Table of outward shift of the neighbours, maximum gap near the Fermi level and maximum atomic spin moment for point defects in crystals that contain manganese

This table covers 9 point defects in crystals that contain manganese. Listed are outward shift of the neighbours, maximum gap near the Fermi level and maximum atomic spin moment, calculated at the PBEsol level with the unnamed plane-wave code.

| crystal | crystal structure | defect | mean outward shift of neighbours (Å) | max. gap near the Fermi level (eV) | max. spin moment of an atom (μB) |
|---|---|---|---|---|---|
| MnHO2 | P2_1/c | O vacancy (3-fold site), cell of 31 atoms | 0.45 | 0.41 | 3.45 |
| K6MnO4 | P6_3mc | Mn vacancy, cell of 43 atoms | 0.42 | 0.25 | 3.50 |
| MnNiF6 | R-3 | Mn-on-Ni antisite, cell of 32 atoms | -0.03 | 0.30 | 3.61 |
| MnCr2O4 | spinel | Cr vacancy, cell of 27 atoms | 0.21 | 0.26 | 3.62 |
| V2Mn2O7 | C2/m | Mn vacancy, cell of 32 atoms | 0.36 | 0.24 | 3.66 |
| Na2MnCl4 | Pbam | Mn vacancy, cell of 27 atoms | 0.17 | 0.41 | 4.02 |
| MnCdSe2 | Cm | Mn-on-Cd antisite, cell of 32 atoms | -0.12 | 0.72 | 4.05 |
| K2MnF4 | I4/mmm | F vacancy (6-fold site), cell of 27 atoms | -0.16 | 0.58 | 4.08 |
| MnF2 | P4_2/mnm | F vacancy, cell of 23 atoms | -0.12 | 0.57 | 4.14 |

Crystals with a larger outward shift of the neighbours mostly have a smaller maximum gap near the Fermi level. Compare the O vacancy in MnHO2 and the Cr vacancy in MnCr2O4: the O vacancy in MnHO2 has the larger outward shift of the neighbours (0.45 Å, 0.21 Å), yet its maximum gap near the Fermi level of 0.41 eV is larger than that of the Cr vacancy in MnCr2O4, 0.26 eV.